**Density of states near the Fermi level, outward shift of the neighbours and defect formation energy for point defects in crystals that contain silicon**

Set: 9 point defects in crystals that contain silicon. Quantities: density of states near the Fermi level, outward shift of the neighbours and defect formation energy. Source: PBEsol calculations in the unnamed code.

| crystal | crystal structure | defect | DOS within 0.4 eV of the Fermi level (states/eV per atom) | mean outward shift of neighbours (Å) | defect formation energy (eV) |
|---|---|---|---|---|---|
| Si2Ge3Sn | P3m1 | Sn vacancy, cell of 23 atoms | 0.26 | -0.417 | 1.75 |
| Si7Ge | R3 | Si vacancy (site 1 of 3), cell of 31 atoms | 0.18 | -0.410 | 1.65 |
| Ti2PdIrSi4 | Pm | Ir vacancy, cell of 31 atoms | 0.51 | -0.166 | 2.02 |
| Pt4Si3Ge | Pm | Pt vacancy (site 3 of 4), cell of 31 atoms | 0.26 | -0.101 | 1.65 |
| Zr2HfTiSi4 | Pm | Ti vacancy, cell of 31 atoms | 0.40 | -0.039 | 3.55 |
| Ti3VSi4 | Pmmm | V-on-Si antisite (site 1 of 2), cell of 32 atoms | 0.69 | -0.017 | 0.61 |
| Ti2Si3Ge | C222 | Ge-on-Si antisite (next to 3 Ge, 6 Si and 5 Ti), cell of 24 atoms | 0.35 | 0.014 | 0.26 |
| TaWSi4 | Cmmm | Ta-on-W antisite, cell of 36 atoms | 0.24 | 0.018 | -0.23 |
| CoNiPtSi3 | R3m | Pt-on-Ni antisite, cell of 24 atoms | 0.48 | 0.111 | 0.07 |

In most cases, where the defect formation energy is higher, the outward shift of the neighbours is smaller. The Ti vacancy in Zr2HfTiSi4 goes against this. Its defect formation energy is higher than that of the Si vacancy in Si7Ge (3.55 eV against 1.65 eV). Yet its outward shift of the neighbours is larger (-0.039 Å against -0.410 Å). Top of the range in defect formation energy: the Ti vacancy in Zr2HfTiSi4, 3.55 eV. Bottom: the Ta-on-W antisite in TaWSi4, -0.23 eV. Defect energies here are for neutral defects. Atoms are exchanged with the pure elements.